### Niobium vacancies in crystals that contain oxygen, calculated outward shift of the neighbours, defect formation energy and maximum shift of a host atom

This table contains 6 niobium vacancies in crystals that contain oxygen and their outward shift of the neighbours, defect formation energy and maximum shift of a host atom, each calculated with SevenNet-0 in SevenNet.

| crystal | crystal structure | defect | mean outward shift of neighbours (Å) | defect formation energy (eV) | max. shift of a host atom (Å) |
|---|---|---|---|---|---|
| Sr3TiNb2O9 | P-3m1 | Nb vacancy, cell of 29 atoms | 0.109 | 4.3 | 0.4 |
| CaZrNb2O8 | C2 | Nb vacancy (site 1 of 2), cell of 23 atoms | 0.243 | 12.2 | 0.6 |
| NbO2 | I4_1/a | Nb vacancy, cell of 23 atoms | 0.154 | 2.5 | 0.4 |
| KNbO3 | P4mm | Nb vacancy, cell of 29 atoms | -0.251 | 12.3 | 1.1 |
| LaYNb2O8 | C2 | Nb vacancy (site 2 of 2), cell of 23 atoms | -0.519 | 12.4 | 2.0 |
| NbO | Pm-3m | Nb vacancy, cell of 23 atoms | -0.003 | -2.8 | 0.1 |

Where the maximum shift of a host atom is larger, the defect formation energy is usually higher as well. The Nb vacancy in LaYNb2O8 shows the largest maximum shift of a host atom, 2.0 Å, while the Nb vacancy in NbO shows the smallest maximum shift of a host atom, 0.1 Å.